Calculations with SCAN in VASP gave the minimum optical phonon frequency, elastic constant C44 and Debye temperature shown here for 12 crystals of three elements. The mean atomic mass follows directly from the formula of each crystal and is not a result of the calculations.

| crystal | structure | min. optical phonon at Γ (cm⁻¹) | C44 (GPa) | mean atomic mass (u) | elastic Debye temperature (K) |
|---|---|---|---|---|---|
| MgTiO3 | cubic perovskite | −251.1 | 81.07 | 24 | 784 |
| NaLi2As | Heusler | 164.6 | 29.73 | 28 | 400 |
| GaB3P4 | P-43m | 214.8 | 141.03 | 28 | 807 |
| YAlO3 | R32 | 129.3 | 80.76 | 33 | 620 |
| SrZrO3 | cubic perovskite | −70.7 | 78.79 | 45 | 587 |
| Al4As3P | P-43m | 106.1 | 60.45 | 45 | 432 |
| Al4SbAs3 | P-43m | 91.9 | 52.95 | 57 | 373 |
| Al3SbAs2 | P3m1 | 54.2 | 35.18 | 59 | 361 |
| Al2SbAs | P-4m2 | 88.3 | 47.86 | 63 | 342 |
| Al4Sb3As | I-42m | 75.4 | 44.70 | 69 | 319 |
| Ba3SeS2 | P-6m2 | 61.9 | 25.38 | 93 | 227 |
| YRuBi | half-Heusler | 108.0 | 29.66 | 133 | 233 |

Across the table, the elastic constant C44 ranges from 25.38 GPa for Ba3SeS2 to 141.03 GPa for GaB3P4. The table shows a tendency for the Debye temperature to be higher in crystals whose elastic constant C44 is higher.

Against the trend, Al2SbAs, although its elastic constant C44 (47.86 GPa) is higher than that of NaLi2As (29.73 GPa), has a Debye temperature of 342 K, which is lower than the 400 K of NaLi2As. Mean elastic constant C44: 80.21 GPa for the 3 crystals that contain oxygen, 51.88 GPa for the rest.

Negative phonon frequencies in the table correspond to imaginary modes, and these indicate instability of the structure in this form.